For 12 crystals that contain tantalum, the table shows the net spin moments per atom. These were obtained from MS2 calculations in VASP 6.6.1. The structures used here come from an earlier relaxation with PBEsol. Unlike the other columns, the mean atomic mass comes from the formula alone.

<table>
<tr><th>crystal</th><th>structure</th><th>mean atomic mass (u)</th><th>net moment per atom (μB)</th></tr>
<tr><td>TaVSe5</td><td>P2/m</td><td>89.54</td><td>0.05</td></tr>
<tr><td>TiTaO4</td><td>Cmmm</td><td>48.80</td><td>0.11</td></tr>
<tr><td>Ti2TaNbO8</td><td>Immm</td><td>41.47</td><td>0.13</td></tr>
<tr><td>Ta4CrW3N8</td><td>P3m1</td><td>89.96</td><td>0.15</td></tr>
<tr><td>Ta2CrWN4</td><td>Pmm2</td><td>81.72</td><td>0.22</td></tr>
<tr><td>Ba2TaFeO6</td><td>P4/mmm</td><td>60.74</td><td>0.22</td></tr>
<tr><td>TaCrN2</td><td>P-6m2</td><td>65.24</td><td>0.24</td></tr>
<tr><td>Ta4Cr3WN8</td><td>P-6m2</td><td>73.48</td><td>0.25</td></tr>
<tr><td>Ti4TaN5</td><td>P-6m2</td><td>44.25</td><td>0.29</td></tr>
<tr><td>TaVO4</td><td>Cmmm</td><td>49.31</td><td>0.33</td></tr>
<tr><td>TaVO4</td><td>P-4m2</td><td>49.31</td><td>0.33</td></tr>
<tr><td>TaNbCrN3</td><td>Imm2</td><td>61.31</td><td>0.43</td></tr>
</table>

In this table, the mean atomic mass and the net spin moment per atom show no clear relation. TiTaO4 and TaVO4 (P-4m2) are close in mean atomic mass (48.80 u, 49.31 u). They differ clearly in net spin moment per atom (0.11 μB, 0.33 μB).

A calculated crystal is not necessarily one that can be made. These calculations do not decide this. Some of the crystals here are known only on paper.